### Table of band gaps for crystals that contain carbon

This table reports calculated band gaps for 7 crystals that contain carbon. The calculations were made with B3PW91 in VASP. I took the structures from an earlier relaxation with HSE06+D3. I obtained the mean atomic mass from the formula, not from the calculations.

| crystal | structure | mean atomic mass (u) | band gap (eV) |
|---|---|---|---|
| H4CN2O | Pnma | 8 | 7.311 |
| H4CSN2 | Pnma | 10 | 4.934 |
| H4CSN2 | Pmc2_1 | 10 | 4.975 |
| H4SeCN2 | Pmc2_1 | 15 | 4.410 |
| TeH4CN2 | Pnma | 21 | 3.992 |
| CS2 | Cmce | 25 | 4.521 |
| C4S3Cl4 | P-1 | 26 | 3.567 |

Of the crystals in the table, H4CN2O has the largest band gap (7.311 eV) and C4S3Cl4 the smallest (3.567 eV). The table shows a general trend of lower mean atomic masses in crystals with larger band gaps. CS2 does not fit this tendency: its band gap is larger than that of H4SeCN2 (4.521 eV against 4.410 eV), yet its mean atomic mass is higher (25 u against 15 u).